# Worked example: defect formation energy and outward shift of the neighbours of point defects in crystals that contain oxygen

For 15 point defects in crystals that contain oxygen, the defect formation energy and outward shift of the neighbours are given in the following table. The values were obtained from calculations with PBEsol in the unnamed plane-wave code.

```
crystal    crystal structure                                               defect  defect formation energy (eV)  mean outward shift of neighbours (Å)
WSnO4                 I4_1md                          W vacancy, cell of 23 atoms                           1.8                                 0.316
Mg3Zn5O8                P3m1           Mg vacancy (site 3 of 3), cell of 47 atoms                           8.5                                 0.235
ZrHfTi2O8               C222  O vacancy (next to 2 Ti and 1 Zr), cell of 35 atoms                           5.2                                 0.180
ZnO                rock salt                         Zn vacancy, cell of 53 atoms                           1.1                                 0.132
Y2SiGeO7                  Cm                  Ge-on-Si antisite, cell of 55 atoms                           3.5                                 0.104
ZrTiPb2O6                 Cm           O vacancy (next to 2 Zr), cell of 29 atoms                           5.2                                 0.101
Sr2ZrTiO6               I4/m            O vacancy (site 2 of 2), cell of 39 atoms                           6.2                                 0.069
SrCaTi2O6              I-42m                         Sr vacancy, cell of 39 atoms                           9.2                                 0.065
InHO2                 Pmn2_1            O vacancy (site 2 of 2), cell of 31 atoms                           4.1                                 0.061
SiGeO4                Pmn2_1                         Ge vacancy, cell of 47 atoms                          11.3                                 0.048
Ba2LaNbO6               I4/m                         La vacancy, cell of 39 atoms                          11.8                                 0.006
TaNbO5                    Pm                  Nb-on-Ta antisite, cell of 28 atoms                           0.7                                 0.002
BaSrTa2O6             P4/mmm            O vacancy (site 3 of 3), cell of 29 atoms                           6.4                                -0.011
HfGeO4                P6_3mc            O vacancy (site 2 of 2), cell of 35 atoms                           4.2                                -0.338
K3TaO8                 I-42m            O vacancy (5-fold site), cell of 23 atoms                           0.0                                -0.609
```

The highest defect formation energy in the table is found for the La vacancy in Ba2LaNbO6 (11.8 eV), and the lowest defect formation energy for the O vacancy in K3TaO8 (0.0 eV). No clear relation between outward shift of the neighbours and defect formation energy can be seen in this table. For the 3 crystals that contain tantalum, the defect formation energy averages 2.4 eV. The remaining crystals average 6.0 eV.